This screening covered 7 crystals that contain oxygen. Their shortest interatomic distances were computed with PBE in the unnamed plane-wave code and are collected in the table. Keep in mind that the mean atomic mass is taken from the formula and is not an output of the calculations.

```
crystal  structure  mean atomic mass (u)  shortest distance (Å)
Cs2O2         Immm                  74.5                  1.508
VPbO3         P4mm                  61.2                  1.650
KNbO3         P4mm                  36.0                  1.834
CuCrO2        R-3m                  36.9                  1.856
MgO       P4_2/mnm                  20.2                  1.971
CrPdO2        R-3m                  47.6                  1.980
HfO2        Pca2_1                  70.2                  2.045
```

Set against the shortest interatomic distance, the mean atomic mass of these crystals shows no evident trend. The shortest interatomic distance ranges from 1.508 Å for Cs2O2 to 2.045 Å for HfO2. With almost equal shortest interatomic distance, 1.971 Å for MgO and 1.980 Å for CrPdO2, the two crystals still differ clearly in mean atomic mass: 20.2 u and 47.6 u.